The density and maximum atomic spin moment of crystals of space group C2/m

This table gives 10 crystals of space group C2/m and their density and maximum atomic spin moment. All values come from PBE calculations run in VASP 6.6.1.

```
crystal,density (g/cm³),max. spin moment of an atom (μB)
Fe2CoNi4Pd,9.04,2.91
Fe3Ni5Pt2,11.49,2.80
Fe5CoNi4,8.42,2.64
MnCo3,8.79,1.86
TaNbV2O8,6.21,1.68
TiV2WSe8,6.56,1.46
Zr2HfMoS8,4.41,1.08
Al4Co2NiCuRu4,8.15,0.96
NaLiNi2O4,4.61,0.72
CoNiSb6,7.28,0.00
```

Most crystals with a higher density also show a larger maximum atomic spin moment. Al4Co2NiCuRu4 goes against this tendency when set beside TaNbV2O8. Its density is higher (8.15 g/cm³ against 6.21 g/cm³). Its maximum atomic spin moment is smaller (0.96 μB against 1.68 μB). CoNiSb6 is another exception. Its density of 7.28 g/cm³ is higher than that of Zr2HfMoS8 (4.41 g/cm³), yet its maximum atomic spin moment of 0.00 μB is smaller than the 1.08 μB of Zr2HfMoS8. Averaged over the 3 crystals that contain iron, the maximum atomic spin moment is 2.78 μB. Averaged over the others, it is 1.11 μB. The maximum atomic spin moment of Fe2CoNi4Pd is 2.91 μB. This is the largest value in the table. The maximum atomic spin moment of CoNiSb6 is the smallest, at 0.00 μB.